**Table of band gap, electron affinity and ionisation energy for films with (100) faces**

The table lists the band gap, electron affinity and ionisation energy of 9 films with (100) faces. All values were calculated with PBE+D3 in CP2K. The crystal structures were relaxed beforehand with PBEsol.

| crystal | crystal structure | film | band gap (eV) | electron affinity (eV) | ionisation energy (eV) |
|---|---|---|---|---|---|
| GeO2(100) | rutile | 11.1 Å | 2.0 | 6.353 | 8.3 |
| Ga2O3(100) | C2/m | 6.0 Å | 2.2 | 4.837 | 7.1 |
| AlGaO3(100) | C2/m | 5.8 Å | 3.1 | 3.761 | 6.9 |
| BaPbO3(100) | I4/mcm | 9.0 Å | 0.3 | 5.681 | 6.0 |
| GaIn2As3(100) | Imm2 | 4.2 Å | 1.5 | 3.578 | 5.1 |
| HgTe(100) | zinc blende | 6.9 Å | 1.1 | 3.751 | 4.8 |
| AlB2PN2(100) | Imm2 | 5.3 Å | 0.4 | 4.103 | 4.5 |
| BaLiGaP2(100) | I-4m2 | 4.0 Å | 1.0 | 2.643 | 3.6 |
| Sr2Bi(100) | I4/mmm | 5.0 Å | 0.3 | 1.897 | 2.2 |

Where the ionisation energy is higher, the electron affinity is mostly larger too. Compare GaIn2As3(100) with AlB2PN2(100). With 5.1 eV against 4.5 eV, GaIn2As3(100) has the higher ionisation energy. Its electron affinity, however, is smaller, at 3.578 eV against 4.103 eV.